The table lists 8 point defects in crystals that contain magnesium together with their defect formation energy, maximum shift of a host atom and outward shift of the neighbours. All values were calculated with PBE in SIESTA 5.4.2.

| crystal | crystal structure | defect | defect formation energy (eV) | max. shift of a host atom (Å) | mean outward shift of neighbours (Å) |
|---|---|---|---|---|---|
| Mg2ZnO3 | P-3m1 | O vacancy (next to 6 Mg), cell of 23 atoms | 6.650 | 0.0 | 0.013 |
| MgZnO2 | P3m1 | Mg-on-Zn antisite, cell of 36 atoms | −2.311 | 0.0 | −0.013 |
| Mg3ZnF8 | Pmmm | Zn-on-Mg antisite (site 2 of 3), cell of 36 atoms | 3.503 | 0.0 | 0.027 |
| MgGeN2 | R3m | N vacancy (next to 3 Ge and 1 Mg), cell of 27 atoms | 2.471 | 0.1 | −0.007 |
| Mg4InSb | R-3m | Sb-on-In antisite, cell of 24 atoms | −0.230 | 0.1 | 0.117 |
| MgF2 | P4_2/mnm | Mg vacancy, +1.5% biaxial strain in the (001) plane, cell of 23 atoms | 12.800 | 0.2 | 0.148 |
| Y2MgTe4 | P-6m2 | Y-on-Mg antisite, cell of 28 atoms | −0.638 | 0.2 | 0.097 |
| MgO | wurtzite | Mg vacancy, cell of 35 atoms | 8.521 | 0.3 | 0.226 |

For most crystals here, the maximum shift of a host atom and the outward shift of the neighbours change in the same direction. A larger maximum shift of a host atom usually comes with a larger outward shift of the neighbours. Not every pair fits. Compare the N vacancy in MgGeN2 (maximum shift of a host atom 0.1 Å, outward shift of the neighbours −0.007 Å) with the Zn-on-Mg antisite in Mg3ZnF8 (maximum shift of a host atom 0.0 Å, outward shift of the neighbours 0.027 Å). The maximum shift of a host atom is larger for the N vacancy in MgGeN2, and yet the outward shift of the neighbours is smaller. The outward shift of the neighbours is largest for the Mg vacancy in MgO (0.226 Å) and smallest for the Mg-on-Zn antisite in MgZnO2 (−0.013 Å).

The defects have no charge. When atoms are added or removed, they are exchanged with the pure elements, and the energies are given on that basis.